## A comparison of transverse speed of sound, volume per atom and elastic constant C33 across crystals that contain aluminium

For 8 crystals that contain aluminium, the transverse speed of sound, volume per atom and elastic constant C33 were calculated with SevenNet-l3i5 using SevenNet, and the results are gathered in the following table.

| crystal | structure | transverse speed of sound (km/s) | volume per atom (Å³) | C33 (GPa) |
|---|---|---|---|---|
| Lu2AlGaO6 | R3 | 2.97 | 11.39 | 267.64 |
| Al3InO6 | R-3 | 4.61 | 10.37 | 291.61 |
| Al4CoNiRh2 | I4mm | 2.74 | 12.85 | 223.16 |
| Al5Ru | I4/mcm | 2.72 | 16.79 | 208.15 |
| Nb2AlCN2 | I4mm | 4.12 | 10.49 | 535.62 |
| Al4InP5 | R3m | 3.65 | 21.79 | 153.63 |
| AlInBiP | P3m1 | 1.88 | 30.16 | 104.17 |
| Ba2TaAlO6 | P4/mmm | 3.67 | 13.30 | 195.77 |

The highest elastic constant C33 in the table is found for Nb2AlCN2, namely 535.62 GPa, and the lowest for AlInBiP, namely 104.17 GPa. On the whole, crystals with a higher elastic constant C33 tend to have a smaller volume per atom, although the tendency is not without exceptions. The comparison between Al5Ru and Ba2TaAlO6 does not fit this picture. The elastic constant C33 of Al5Ru is 208.15 GPa, higher than the 195.77 GPa of Ba2TaAlO6, but the volume per atom of Al5Ru is larger, at 16.79 Å³ compared with 13.30 Å³.